Results for crystals of space group Pm-3m: volume per atom, formation energy and density of states near the Fermi level

Calculated volume per atom, formation energy and density of states near the Fermi level (method LAK, code VASP 6.6.1) are tabulated for 12 crystals of space group Pm-3m.

```
crystal  volume per atom (Å³)  formation energy (eV/atom)  DOS within 0.2 eV of the Fermi level (states/eV per atom)
Sc3ZrN4                11.836                       -2.08                                                      0.138
Hf4BN3                 12.294                       -1.61                                                      0.249
ZrHf3N4                11.905                       -1.81                                                      0.309
Ti4BN3                 10.144                       -1.53                                                      0.341
Ti3AlC                 14.867                       -0.65                                                      0.568
Ca3InO                 23.678                       -1.55                                                      0.581
Sc3GaO                 16.935                       -1.59                                                      0.638
Sc3AlO                 17.239                       -1.53                                                      0.700
Sc3InO                 18.267                       -1.54                                                      0.722
Sr3InO                 29.212                       -1.46                                                      0.776
Ba3InO                 35.002                       -1.40                                                      0.984
Ta3AlC                 15.959                       -0.14                                                      1.284
```

Ba3InO has the largest volume per atom in the table (35.002 Å³), and Ti4BN3 has the smallest volume per atom (10.144 Å³). A higher density of states near the Fermi level mostly goes with a larger volume per atom. Compare Ta3AlC and Ca3InO: density of states near the Fermi level 1.284 states/eV per atom and 0.581 states/eV per atom, volume per atom 15.959 Å³ and 23.678 Å³. Despite the higher density of states near the Fermi level, Ta3AlC has the smaller volume per atom. Likewise, Ti4BN3 has a higher density of states near the Fermi level than Hf4BN3 (0.341 states/eV per atom vs. 0.249 states/eV per atom) but the smaller volume per atom of the two (10.144 Å³ vs. 12.294 Å³). Replacing one element by the next one down its group raises the volume per atom each time: Ca3InO 23.678 Å³, Sr3InO 29.212 Å³, Ba3InO 35.002 Å³.